# Table of Poisson's ratio, volume per atom and elastic constant C11 for crystals that contain bismuth

The following table holds results for 12 crystals that contain bismuth, namely their Poisson's ratio, volume per atom and elastic constant C11. These were computed with r2SCAN in VASP 6.6.1.

```json
[
  {"crystal": "BiF3", "structure": "ReO3 type", "Poisson's ratio": 0.353, "volume per atom (Å³)": 23.1, "C11 (GPa)": 196},
  {"crystal": "Mg3Bi2", "structure": "P-3m1", "Poisson's ratio": 0.319, "volume per atom (Å³)": 27.8, "C11 (GPa)": 71},
  {"crystal": "Al2InBiAs2", "structure": "P3m1", "Poisson's ratio": 0.300, "volume per atom (Å³)": 27.5, "C11 (GPa)": 90},
  {"crystal": "GaInBi2", "structure": "P-4m2", "Poisson's ratio": 0.293, "volume per atom (Å³)": 35.3, "C11 (GPa)": 67},
  {"crystal": "YPdBi", "structure": "half-Heusler", "Poisson's ratio": 0.292, "volume per atom (Å³)": 25.0, "C11 (GPa)": 137},
  {"crystal": "AlInBi2", "structure": "P-4m2", "Poisson's ratio": 0.289, "volume per atom (Å³)": 35.2, "C11 (GPa)": 69},
  {"crystal": "YBi2ClO4", "structure": "P4/mmm", "Poisson's ratio": 0.275, "volume per atom (Å³)": 16.7, "C11 (GPa)": 180},
  {"crystal": "Ba2YBiO6", "structure": "Fm-3m", "Poisson's ratio": 0.254, "volume per atom (Å³)": 16.0, "C11 (GPa)": 255},
  {"crystal": "YBi", "structure": "rock salt", "Poisson's ratio": 0.245, "volume per atom (Å³)": 31.7, "C11 (GPa)": 139},
  {"crystal": "GdNiBi", "structure": "half-Heusler", "Poisson's ratio": 0.244, "volume per atom (Å³)": 22.8, "C11 (GPa)": 177},
  {"crystal": "Ca4Bi2O", "structure": "I4/mmm", "Poisson's ratio": 0.222, "volume per atom (Å³)": 26.6, "C11 (GPa)": 103},
  {"crystal": "Li6BiAs", "structure": "P4/mmm", "Poisson's ratio": 0.176, "volume per atom (Å³)": 16.6, "C11 (GPa)": 90}
]
```

The elastic constant C11 ranges from 67 GPa for GaInBi2 to 255 GPa for Ba2YBiO6. The elastic constant C11 mostly runs against the volume per atom, so that a larger volume per atom tends to come with a lower elastic constant C11. One exception is YBi compared with Li6BiAs: its volume per atom is larger, 31.7 Å³ against 16.6 Å³, but its elastic constant C11 of 139 GPa is higher than the 90 GPa of Li6BiAs. If only the 3 crystals that contain indium are considered, the mean elastic constant C11 is 75 GPa. The remaining crystals give a mean of 150 GPa.